**Table of Debye temperature, entropy at 298 K and formation energy, crystals that contain oxygen**

Calculations with PBEsol in VASP 6.6.1 were carried out for 11 crystals that contain oxygen. The table gives the resulting Debye temperature, entropy at 298 K and formation energy.

```
crystal,elastic Debye temperature (K),entropy at 298 K (J/(K·mol of atoms)),formation energy (eV/atom)
BaO (NiAs type),267.0,33.9,-2.64
SrCu2O2 (I4_1/amd),309.7,30.5,-1.42
Sc3GaO (Pm-3m),528.6,26.4,-1.63
Zn3CdO4 (Cm),322.5,24.7,-1.34
Li3AuO (Pm-3m),342.2,23.8,-1.19
Ca3CdO4 (Pm-3m),556.7,22.3,-2.59
PdO (P4_2/mmc),305.2,20.3,-0.54
Al2GaCu3O6 (C2/m),563.9,17.9,-1.90
LuScP2O8 (I-4m2),576.6,15.4,-3.06
MgSO4 (Cmcm),614.2,15.0,-2.08
Zr2SiGeO8 (I-4),636.9,14.7,-2.95
```

The entropy at 298 K and the Debye temperature tend to move in opposite directions: where the entropy at 298 K is higher, the Debye temperature is mostly lower. Sc3GaO and PdO run against this tendency. Sc3GaO has the higher entropy at 298 K of the two (26.4 J/(K·mol of atoms) against 20.3 J/(K·mol of atoms)), yet its Debye temperature is higher (528.6 K against 305.2 K). BaO shows the highest entropy at 298 K, 33.9 J/(K·mol of atoms), whereas Zr2SiGeO8 shows the lowest, 14.7 J/(K·mol of atoms). Calculations of this kind do not establish whether all of these crystals can be made, and some of them exist only on paper.